**Results for crystals that contain fluorine: formation energy, band gap and volume per atom**

Values of formation energy, band gap and volume per atom for 10 crystals that contain fluorine are given below. They were calculated with SIESTA at the PBEsol level.

```
crystal           structure  formation energy (eV/atom)  band gap (eV)  volume per atom (Å³)
NaMgF3     cubic perovskite                      −3.303          5.914                12.132
Ag2F3                  R-3c                      −1.082          0.000                15.260
LiLuF4                 P2/c                      −3.835          6.933                11.372
KLiF2                P4/mmm                      −2.728          5.634                14.945
Cs2GeF6               Fm-3m                      −2.904          6.142                19.089
Mg2MoAs2F             P-6m2                      −0.882          0.000                18.707
CsNa3F4               Pm-3m                      −2.628          3.603                18.104
KAgF3      cubic perovskite                      −1.925          0.000                16.183
KGaF4                 I-4m2                      −2.707          5.052                15.831
KInF4                 I-4m2                      −2.535          3.773                16.751
```

A higher formation energy tends to go with a smaller band gap. This is a tendency, not a strict rule. The tendency does not hold for Cs2GeF6 and NaMgF3. Here Cs2GeF6 has the higher formation energy, −2.904 eV/atom against −3.303 eV/atom, but a larger band gap, 6.142 eV against 5.914 eV. The formation energy ranges from −3.835 eV/atom for LiLuF4 to −0.882 eV/atom for Mg2MoAs2F.